**Calculated elastic constant C12 and longitudinal speed of sound of crystals of the Cu3Au type**

For 6 crystals of the Cu3Au type, the table gives the elastic constant C12 and longitudinal speed of sound as calculated with PBE in GPAW.

| crystal | C12 (GPa) | longitudinal speed of sound (km/s) |
|---|---|---|
| ScAl3 | 43 | 7.7 |
| Pd3Ge | 136 | 4.6 |
| Fe3Ge | 155 | 5.8 |
| Co3Ru | 167 | 6.1 |
| Co3Mo | 187 | 6.8 |
| NbIr3 | 213 | 5.6 |

The elastic constant C12 ranges from 43 GPa for ScAl3 to 213 GPa for NbIr3. Across the table, the elastic constant C12 does not follow the longitudinal speed of sound in any clear way.